Calculated mean nearest-neighbour distance, transverse speed of sound and longitudinal speed of sound for crystals of four elements

Calculations with PBEsol, run in VASP, gave the mean nearest-neighbour distance, transverse speed of sound and longitudinal speed of sound of 9 crystals of four elements, which are listed in the table. Whether all of these crystals can be made was not settled by these calculations. Some of them exist only on paper.

\begin{tabular}{lrrrr}
\hline
crystal & structure & mean nearest-neighbour distance (Å) & transverse speed of sound (km/s) & longitudinal speed of sound (km/s) \\
\hline
AlGa3BiSb3 & Pmm2 & 2.663 & 2.14 & 3.8 \\
YScInN3 & Pmmm & 2.296 & 4.25 & 7.3 \\
HfSiGe4N8 & R3m & 1.931 & 4.13 & 7.5 \\
LuYCuOs & F-43m & 2.899 & 2.10 & 4.0 \\
Y4MgZnS8 & F-43m & 2.502 & 2.71 & 5.4 \\
MgZnPI & P3m1 & 2.441 & 1.74 & 3.5 \\
GaBPN & Pmn2\_1 & 1.765 & 5.24 & 8.6 \\
YGa2InN4 & P2/m & 2.160 & 2.75 & 5.6 \\
BeAg2GeS4 & I-42m & 2.235 & 2.41 & 4.9 \\
\hline
\end{tabular}

Of the crystals in the table, LuYCuOs had the largest mean nearest-neighbour distance, at 2.899 Å, and GaBPN the smallest mean nearest-neighbour distance, at 1.765 Å. A larger mean nearest-neighbour distance tended to go with a lower longitudinal speed of sound in this set. Comparing LuYCuOs with MgZnPI went against the tendency: the mean nearest-neighbour distance of LuYCuOs was larger (2.899 Å against 2.441 Å), yet its longitudinal speed of sound was higher (4.0 km/s against 3.5 km/s).